I ran PBEsol calculations in VASP 6.6.1 for 12 crystals that contain silver, and the table gives the resulting extinction coefficient at 589 nm, reflectance at 589 nm and refractive index at 193 nm.

| crystal | structure | extinction coefficient at 589 nm | reflectance at 589 nm (%) | refractive index at 193 nm |
|---|---|---|---|---|
| Sc2AlAg3O6 | C2/m | 0.000 | 23 | 1.569 |
| ScAl2Ag3O6 | C2/m | 0.003 | 22 | 1.380 |
| CaAgAuSiS4 | C2 | 0.094 | 28 | 2.055 |
| AgNbO3 | P4mm | 0.159 | 25 | 1.512 |
| AlAgS2 | Amm2 | 0.253 | 24 | 2.377 |
| Sc2CuAgS4 | P222_1 | 0.592 | 36 | 1.795 |
| ZnCuAgSiSe4 | I-4 | 0.653 | 29 | 2.069 |
| ScAg2BiS4 | P2/m | 1.945 | 49 | 1.480 |
| Ag4TeS5 | I4/m | 2.905 | 51 | 1.343 |
| Ag4TeSe2S3 | C2/m | 3.293 | 56 | 1.226 |
| Ag3Au3Sn2 | Pmm2 | 4.619 | 73 | 1.224 |
| AgRu | P4/mmm | 4.692 | 72 | 1.089 |

Crystals with a higher extinction coefficient at 589 nm mostly had a higher reflectance at 589 nm as well. This did not hold for AlAgS2 compared with CaAgAuSiS4. With a higher extinction coefficient at 589 nm of 0.253 against 0.094, AlAgS2 still had a lower reflectance at 589 nm, 24 % against 28 %. Ag3Au3Sn2 had the highest reflectance at 589 nm in the table (73 %), and ScAl2Ag3O6 had the lowest reflectance at 589 nm (22 %). Taking only the 3 crystals that contain aluminium, I got a mean reflectance at 589 nm of 23 %. The others gave a mean of 47 %.